**Computed density of states near the Fermi level and change in volume per atom for point defects in crystals that contain molybdenum**

What we had here were 16 point defects in crystals that contain molybdenum, and for each of them we calculated the density of states near the Fermi level and change in volume per atom with PBEsol, using the unnamed code.

```
crystal     crystal structure                                          defect  DOS within 0.4 eV of the Fermi level (states/eV per atom)  change in volume (%)
MoP2                   Cmc2_1                      Sb-doped, cell of 36 atoms                                                       0.18                  1.89
MoSi5C6                    Cm                       N-doped, cell of 36 atoms                                                       0.21                 -0.50
CuMoO4                    P-1                       F-doped, cell of 24 atoms                                                       0.29                 -1.36
HfMoCN                   P3m1                      Zr-doped, cell of 36 atoms                                                       0.37                  0.16
BaMoO3       cubic perovskite                      La-doped, cell of 40 atoms                                                       0.38                 -0.39
MoP                   WC type                      Fe-doped, cell of 36 atoms                                                       0.41                 -0.80
HfNb3Mo2N6               P3m1                                         16.7% O                                                       0.41                  3.22
Ta2Mo2CN                I-4m2                      Sb-doped, cell of 30 atoms                                                       0.49                  1.75
TiAl4Mo                  C2/m                       V-doped, cell of 24 atoms                                                       0.51                 -0.42
MoN                      Amm2  25% W, −3% biaxial strain in the (10-10) plane                                                       0.51                  0.31
WMo2                CdI2 type                      Hf-doped, cell of 27 atoms                                                       0.53                  0.90
WMo5                     P2/m                                          25% Ta                                                       0.56                  0.34
Mo2C                    P-31m                      Si-doped, cell of 27 atoms                                                       0.59                  3.21
WMo                      C2/m                      Mn-doped, cell of 24 atoms                                                       0.62                 -1.01
TaCo3Ni3Mo               Amm2                      Ti-doped, cell of 32 atoms                                                       0.79                 -0.61
Co3Mo                P6_3/mmc                                         16.7% W                                                       0.89                  0.11
```

Looking down the change in volume per atom column, HfNb3Mo2N6 with 16.7% O came out on top with 3.22 %, while F-doped CuMoO4 was at the other end with -1.36 %. Knowing the change in volume per atom of a crystal in this set told us little about its density of states near the Fermi level. We grouped together the 4 crystals that contain nitrogen. Their change in volume per atom averaged 1.36 %, while the other crystals averaged 0.11 %.